**Computed volume per atom, formation energy, net spin moment per atom and density of crystals that contain lithium**

We calculated the volume per atom, formation energy, net spin moment per atom and density of 8 crystals that contain lithium. The method was PBE, and the program was VASP. The results are in the table.

```
crystal     structure  volume per atom (Å³)  formation energy (eV/atom)  net moment per atom (μB)  density (g/cm³)
LiMn2Te4       spinel                 26.80                       -0.35                       1.0              5.6
LiScFe2O4      P4/mmm                 10.23                       -1.83                       0.7              4.6
LiFePO4          Fdd2                 10.63                       -1.91                       0.6              3.5
Li2V3MnO8      P6_3mc                 10.03                       -2.23                       0.6              4.1
LiV2O4           P2/m                 10.34                       -2.28                       0.4              4.0
Li2NbV3O8        R-3m                 10.66                       -2.38                       0.4              4.3
LiMg6FeO8      P4/mmm                  9.45                       -2.41                       0.2              3.7
CaLi3MnAs3        R-3                 20.08                       -0.59                       0.0              3.5
```

Net spin moment per atom and density tended to rise together. A larger net spin moment per atom usually came with a higher density. LiFePO4 went against this. Its net spin moment per atom was larger than that of LiV2O4 (0.6 μB against 0.4 μB). Yet its density was lower: 3.5 g/cm³ against 4.0 g/cm³. The largest net spin moment per atom belonged to LiMn2Te4. It came to 1.0 μB. The smallest belonged to CaLi3MnAs3, at 0.0 μB.